Point defects in crystals that contain chromium: calculated change in volume per atom and density of states near the Fermi level

The values below are change in volume per atom and density of states near the Fermi level of 10 point defects in crystals that contain chromium, computed with PBEsol as implemented in VASP 6.6.1.

| crystal | crystal structure | defect | change in volume (%) | DOS within 0.4 eV of the Fermi level (states/eV per atom) |
|---|---|---|---|---|
| Cr3Si | Pm-3n | Mn-doped, cell of 32 atoms | -0.223 | 0.711 |
| Cr3Ga | Pm-3n | 12.5% Ge | 0.102 | 0.667 |
| Ta3CrMo2N6 | P3m1 | 5.56% O | 0.149 | 0.464 |
| HfCrFe2 | P4/mmm | 12.5% Zr | 0.173 | 1.226 |
| Nb2CrCo3 | P6_3/mmc | 16.7% Zn | 0.370 | 1.256 |
| Ti3CrN4 | Pm-3m | W-doped, cell of 32 atoms | 1.056 | 0.448 |
| Cr2AlC | P6_3/mmc | Cd-doped, cell of 32 atoms | 1.456 | 0.841 |
| CrW4N5 | Amm2 | 20% O | 2.901 | 0.524 |
| CrTe | NiAs type | 16.7% I | 3.439 | 0.672 |
| CrMo2N3 | P-6m2 | 25% Sb | 10.235 | 0.518 |

The largest change in volume per atom in the table belongs to CrMo2N3 with 25% Sb (10.235 %), the smallest to Mn-doped Cr3Si (-0.223 %). The data give no sign of a clear connection between change in volume per atom and density of states near the Fermi level. Averaged over the 4 crystals that contain nitrogen, the change in volume per atom is 3.585 %, compared with 0.886 % for the rest.